**Young's modulus, bulk modulus, longitudinal speed of sound and Debye temperature for a set of crystals that contain boron**

Each row gives the calculated Young's modulus, bulk modulus, longitudinal speed of sound and Debye temperature of one of 15 crystals that contain boron (MACE-MPA-0, MACE).

| crystal | structure | Young's modulus (GPa) | bulk modulus (GPa) | longitudinal speed of sound (km/s) | elastic Debye temperature (K) |
|---|---|---|---|---|---|
| NaBSe2 | Amm2 | 28.3 | 25.68 | 3.57 | 210 |
| AlGa2BSb4 | Cm | 65.1 | 56.00 | 4.16 | 245 |
| Al3BSb2As2 | Pmm2 | 70.1 | 67.86 | 4.92 | 290 |
| AlBSbAs | Pm | 76.2 | 74.83 | 4.93 | 301 |
| ZrHgB2O6 | R-3 | 75.4 | 111.23 | 5.07 | 321 |
| Al3BAs2P2 | Pmm2 | 104.3 | 91.84 | 6.73 | 435 |
| Mo3B | Cmcm | 247.7 | 284.98 | 6.56 | 442 |
| LaNi3B2 | P6/mmm | 218.7 | 178.56 | 6.13 | 479 |
| B3SbP2 | Imm2 | 163.5 | 139.57 | 7.17 | 527 |
| B4SbAsP2 | Pmm2 | 174.0 | 157.62 | 7.35 | 530 |
| Ta2WB6 | R-3m | 447.9 | 253.67 | 6.37 | 610 |
| FeNiB | Ima2 | 305.2 | 235.05 | 7.12 | 626 |
| ScNbB2 | Pmc2_1 | 279.7 | 164.98 | 7.66 | 658 |
| AlB2 | P6/mmm | 193.4 | 245.66 | 10.30 | 775 |
| ZrVB4 | Immm | 480.4 | 235.43 | 9.55 | 951 |

ZrVB4 has the highest Young's modulus in the table, 480.4 GPa, and NaBSe2 the lowest, 28.3 GPa. The bulk modulus mostly rises with the Young's modulus: a higher Young's modulus tends to come with a higher bulk modulus. The trend fails for ScNbB2 against AlB2. With the higher Young's modulus (279.7 GPa against 193.4 GPa), ScNbB2 has the lower bulk modulus (164.98 GPa against 245.66 GPa). Mean Young's modulus: 101.8 GPa for the 5 crystals that contain aluminium, 242.1 GPa for the rest.